For 10 point defects in crystals that contain germanium we list here the defect formation energy, maximum shift of a host atom and density of states near the Fermi level, which were obtained from calculations with PBE, carried out in GPAW.

| crystal | crystal structure | defect | defect formation energy (eV) | max. shift of a host atom (Å) | DOS within 0.4 eV of the Fermi level (states/eV per atom) |
|---|---|---|---|---|---|
| Si4GeC3 | P-43m | Si interstitial, cell of 33 atoms | 2.4 | 1.559 | 0.08 |
| Si5Ge2C3 | Cm | Si-on-C antisite (site 1 of 3), cell of 30 atoms | 1.4 | 0.424 | 0.13 |
| Si4Ge3C | P-43m | Si-on-C antisite, cell of 32 atoms | -1.7 | 0.356 | 0.06 |
| Si2GeC | P-4m2 | C-on-Ge antisite, cell of 32 atoms | -0.6 | 0.356 | 0.16 |
| W3Si4Ge2 | Fmm2 | W vacancy (next to 4 Ge and 6 Si), cell of 26 atoms | 2.3 | 0.155 | 0.20 |
| TiCoSi2Ge2 | R3m | Co-on-Ti antisite, cell of 24 atoms | 1.6 | 0.116 | 0.48 |
| ZrHfGe2S2 | P4mm | Zr vacancy, cell of 23 atoms | 3.4 | 0.108 | 0.22 |
| Si2GeSn | P3m1 | Ge-on-Si antisite (next to 1 Ge and 3 Si), cell of 36 atoms | -0.1 | 0.051 | 0.13 |
| WSiGe | Fmm2 | Ge-on-Si antisite (next to 3 Ge, 2 Si and 5 W), cell of 27 atoms | 0.6 | 0.033 | 0.22 |
| Ge5As3 | Pm-3m | As-on-Ge antisite (next to 6 Ge), cell of 32 atoms | -0.7 | 0.010 | 0.43 |

The maximum shift of a host atom broadly moves against the density of states near the Fermi level, so that crystals whose density of states near the Fermi level is higher tend to have a maximum shift of a host atom that is smaller. A departure from this tendency is seen for the W vacancy in W3Si4Ge2 and the Ge-on-Si antisite in Si2GeSn. Of the two, the W vacancy in W3Si4Ge2 has the higher density of states near the Fermi level, 0.20 states/eV per atom compared with 0.13 states/eV per atom, whereas its maximum shift of a host atom, 0.155 Å, is larger than the 0.051 Å of the Ge-on-Si antisite in Si2GeSn. Another departure occurs between the Co-on-Ti antisite in TiCoSi2Ge2 and the Ge-on-Si antisite in WSiGe. Here the Co-on-Ti antisite in TiCoSi2Ge2 combines the higher density of states near the Fermi level, 0.48 states/eV per atom as against 0.22 states/eV per atom, with a maximum shift of a host atom of 0.116 Å that is larger than that of the Ge-on-Si antisite in WSiGe (0.033 Å). The 4 crystals that contain carbon have a mean maximum shift of a host atom of 0.674 Å, whereas the others average 0.079 Å. Only neutral defects are treated, and each energy is for atoms exchanged with the pure elements.